The table below lists the distance to the site's neighbours and change in volume per atom of 14 lead-doped crystals, as calculated with EAM in LAMMPS 22 Jul 2025.

```
crystal,crystal structure,defect,mean distance to neighbours (Å),change in volume (%)
Cu,fcc,"Pb-doped, cell of 27 atoms",2.68,4.94
FeNi3,Cu3Au type,"Pb-doped, cell of 32 atoms",2.71,5.79
Al2Pt,antifluorite,"Pb-doped, cell of 24 atoms",2.79,5.13
AlNiCuAg,F-43m,"Pb-doped, cell of 32 atoms",2.82,3.58
Mo,bcc,"Pb-doped, cell of 32 atoms",2.84,2.53
WMo2,C2/m,"Pb-doped, cell of 36 atoms",2.85,2.21
W,bcc,"Pb-doped, cell of 54 atoms",2.86,1.69
Pt,fcc,"Pb-doped, cell of 27 atoms",2.89,3.00
Al5Cu,P-3m1,"Pb-doped, cell of 24 atoms",2.92,4.21
AlPt3,Cu3Au type,"Pb-doped, cell of 32 atoms",2.92,2.84
Al3Pt5,Pbam,"Pb-doped, cell of 32 atoms",2.93,3.05
Ag,P6_3/mmc,"Pb-doped, cell of 36 atoms",2.98,1.96
Al,P6_3/mmc,"Pb-doped, +2% biaxial strain in the (0001) plane, cell of 36 atoms",3.03,2.33
Mg,hcp,"Pb-doped, cell of 36 atoms",3.22,0.46
```

By and large, the distance to the site's neighbours falls as the change in volume per atom rises in this table, so that a larger change in volume per atom usually means a smaller distance to the site's neighbours. Not every pair fits, however. For Pb-doped Al3Pt5 and Pb-doped WMo2 the change in volume per atom is 3.05 % and 2.21 %, and the distance to the site's neighbours is 2.93 Å and 2.85 Å, so the larger change in volume per atom here goes with the larger distance to the site's neighbours. No crystal in the table exceeds Pb-doped FeNi3 in change in volume per atom, which reaches 5.79 % there, and none falls below Pb-doped Mg, at 0.46 %.